So far, 10 crystals that contain chlorine have been calculated with PBE in Quantum ESPRESSO, and their maximum zone-centre phonon frequency without LO shift, volume per atom and density are listed in the table. As for the mean atomic mass, it is given by the formula rather than computed.

```
crystal            structure  mean atomic mass (u)  max. phonon at Γ, no LO shift (cm⁻¹)  volume per atom (Å³)  density (g/cm³)
K4NaCl5                 I4/m                    36                                160.36                 30.40             1.95
Cs2PdCl6               Fm-3m                    65                                318.42                 32.74             3.30
BaCl2               fluorite                    69                                153.24                 33.66             3.42
LiCuCl2               P4/mmm                    35                                208.17                 16.95             3.46
K5ICl4                P4/mmm                    46                                185.11                 34.62             2.23
CsPbCl3     cubic perovskite                    89                                119.89                 37.54             3.95
CaHCl                 P4/nmm                    26                               1053.75                 18.12             2.34
BaSbCl                    Cc                    98                                117.07                 38.07             4.28
Cs2LiLaCl6             Fm-3m                    62                                262.04                 31.88             3.25
CsTlICl                 P4mm                   125                                115.07                 48.25             4.30
```

Among these crystals, CsTlICl has the highest density (4.30 g/cm³) and K4NaCl5 the lowest (1.95 g/cm³). As a rule, a higher density goes along with a higher mean atomic mass in this table. Against this trend, LiCuCl2 has a higher density than Cs2LiLaCl6 (3.46 g/cm³ and 3.25 g/cm³), but its mean atomic mass of 35 u is lower than the 62 u of Cs2LiLaCl6. Since density is mean atomic mass divided by volume per atom, the larger volume per atom of Cs2LiLaCl6 (31.88 Å³ against 16.95 Å³ for LiCuCl2) makes it the less dense of the two, despite its heavier atoms. Averaged over the 4 crystals that contain caesium, the density is 3.70 g/cm³, compared with 2.95 g/cm³ for all others.